Computed Poisson's ratio and elastic constant C44: crystals of three elements

For this exercise we took 9 crystals of three elements and calculated their Poisson's ratio and elastic constant C44 with PET-MAD-S 1.6, using UPET 0.3.1. The results are in the table. Note for beginners: the mean atomic mass was obtained from the chemical formula alone, not from the calculations.

| crystal | Poisson's ratio | mean atomic mass (u) | C44 (GPa) |
|---|---|---|---|
| Cd2AsCl (P3m1) | 0.3523 | 83.80 | 6.80 |
| HfTa2N3 (P-3m1) | 0.3263 | 97.07 | 166.92 |
| Zr2RuN (P6_3/mmc) | 0.3060 | 74.38 | 59.16 |
| MoGeO2 (R-3m) | 0.2965 | 50.14 | 68.66 |
| RuSiGe (P4/nmm) | 0.2784 | 67.26 | 62.58 |
| ScCuSn (half-Heusler) | 0.2439 | 75.74 | 55.75 |
| NaYF4 (R-3m) | 0.2380 | 31.31 | 30.59 |
| ScInN2 (P4/mmm) | 0.2361 | 46.95 | 134.71 |
| NbAl6W (P4/mmm) | 0.2339 | 54.83 | 94.57 |

Of all the crystals, Cd2AsCl had the highest Poisson's ratio (0.3523), while NbAl6W had the lowest (0.2339). When we sorted the crystals by Poisson's ratio, the mean atomic mass mostly rose along with it: where the Poisson's ratio was higher, the mean atomic mass was usually higher too. The trend did not hold for every pair. MoGeO2 had the higher Poisson's ratio (0.2965 against 0.2439), yet its mean atomic mass (50.14 u) was lower than that of ScCuSn (75.74 u).